Table of calculated formation energy, mean nearest-neighbour distance and density for crystals that contain nitrogen

The table below lists the formation energy, mean nearest-neighbour distance and density of 11 crystals that contain nitrogen, calculated with PBE in VASP. Mean atomic masses are included for reference. They follow from the formula and are not outputs of the calculations.

| crystal | formation energy (eV/atom) | mean nearest-neighbour distance (Å) | mean atomic mass (u) | density (g/cm³) |
|---|---|---|---|---|
| Hf2TaNb2N5 (Imm2) | −1.297 | 2.214 | 79.38 | 11.815 |
| EuSnPN (P3m1) | −0.025 | 2.396 | 78.91 | 5.630 |
| Cr2W3N5 (P-6m2) | −0.244 | 2.127 | 72.55 | 12.565 |
| W3Mo5N8 (Cm) | −0.352 | 2.165 | 71.46 | 11.636 |
| Ba2Sn2N3F3 (Cm) | −1.196 | 2.277 | 61.11 | 5.851 |
| Ga2InN3 (I4/mmm) | 0.185 | 2.103 | 49.38 | 7.446 |
| Y3Sc2InN6 (Cm) | −1.403 | 2.313 | 46.29 | 5.710 |
| AlGaInN3 (Pmm2) | −0.553 | 1.964 | 42.26 | 5.557 |
| ZrTi2NbN4 (P4mm) | −1.526 | 2.123 | 41.99 | 6.571 |
| AlB5Sb3N3 (Pm) | 0.253 | 1.795 | 40.69 | 4.420 |
| SrMnNO2 (P4/mmm) | −1.469 | 2.061 | 37.71 | 5.442 |

There is a general tendency for the density to be higher in crystals with a higher mean atomic mass. The tendency does not hold for EuSnPN and Ga2InN3: with 78.91 u the mean atomic mass of EuSnPN is higher than the 49.38 u of Ga2InN3, while the density of EuSnPN, 5.630 g/cm³, is lower than that of Ga2InN3, 7.446 g/cm³. The lower density of EuSnPN compared with Ga2InN3, despite its heavier atoms, follows from its volume per atom of 23.277 Å³, which exceeds the 11.013 Å³ of Ga2InN3.